Table of maximum atomic spin moment and maximum gap near the Fermi level: point defects in crystals that contain oxygen

Here are the maximum atomic spin moment and maximum gap near the Fermi level of 13 point defects in crystals that contain oxygen. None of these values is taken from experiment: each comes from my own PBE+D3(BJ) calculation in SIESTA 5.4.2. I did not relax the structures again, as this had been done beforehand with PBE.

```
crystal    crystal structure                                      defect  max. spin moment of an atom (μB)  max. gap near the Fermi level (eV)
MgGa4CdO8              F-43m                Ga vacancy, cell of 27 atoms                             0.519                                1.64
Ca2SiCO6                 R32                                    12.5% Na                             0.119                                3.78
ZnSnO3                   R-3                  In-doped, cell of 40 atoms                             0.087                                1.27
SiO2                      C2                  Al-doped, cell of 24 atoms                             0.184                                5.91
Mg5ZnO6                 P2/m                   N-doped, cell of 24 atoms                             0.605                                2.35
MgZnO2                  P3m1                  Cu-doped, cell of 32 atoms                             0.559                                0.96
Mg3HgO4                 Cmmm                Hg vacancy, cell of 31 atoms                             0.181                                1.25
CsRbCl2O6                R3m  Cl vacancy (site 1 of 2), cell of 29 atoms                             0.378                                2.70
Mg2GeSnO6                 R3                Ge vacancy, cell of 39 atoms                             0.613                                2.35
CdSnO3                   R32                  Al-doped, cell of 30 atoms                             0.158                                0.50
Al2O3                   C2/m                                    12.5% Ge                             0.338                                2.10
GaInCdO4                Imma                In vacancy, cell of 27 atoms                             0.451                                0.81
SrO                rock salt            H interstitial, cell of 33 atoms                             0.142                                2.59
```

I find the largest maximum atomic spin moment for the Ge vacancy in Mg2GeSnO6 (0.613 μB) and the smallest for In-doped ZnSnO3 (0.087 μB). No clear tendency links the maximum atomic spin moment to the maximum gap near the Fermi level among these crystals. Averaged over the 5 crystals that contain magnesium, the maximum atomic spin moment is 0.495 μB. The remaining crystals average 0.232 μB.